**Computed volume per atom and density for a set of crystals of three elements**

For 9 crystals of three elements, the volume per atom and density were calculated with SCAN, using GPAW. The table collects the results. The column of mean atomic masses is derived from the formulas rather than computed.

| crystal | structure | mean atomic mass (u) | volume per atom (Å³) | density (g/cm³) |
|---|---|---|---|---|
| MgZnO2 | P4/mmm | 30.42 | 9.495 | 5.3 |
| AlMoGe | P3_212 | 65.19 | 14.763 | 7.3 |
| HfMoP2 | P-3m1 | 84.10 | 15.856 | 8.8 |
| Ru4SiPb3 | R3 | 131.75 | 17.430 | 12.6 |
| ZrSeO | half-Heusler | 62.06 | 17.574 | 5.9 |
| HfIrAs | half-Heusler | 148.54 | 18.333 | 13.5 |
| PtMoS4 | Imma | 69.88 | 19.986 | 5.8 |
| Au2GeS3 | Cc | 93.79 | 22.645 | 6.9 |
| Na4AsBr | I4/mmm | 41.13 | 28.072 | 2.4 |

Na4AsBr has the largest volume per atom in the table, 28.072 Å³, and MgZnO2 has the smallest, at 9.495 Å³. Sorting by volume per atom leaves the density without a recognisable pattern.

The density of a crystal is its mean atomic mass over its volume per atom. Taking mass in u and volume in Å³, the factor 1.6605 converts the quotient to g/cm³. Ru4SiPb3 and ZrSeO have nearly the same volume per atom, 17.430 Å³ and 17.574 Å³, but clearly different densities: 12.6 g/cm³ and 5.9 g/cm³.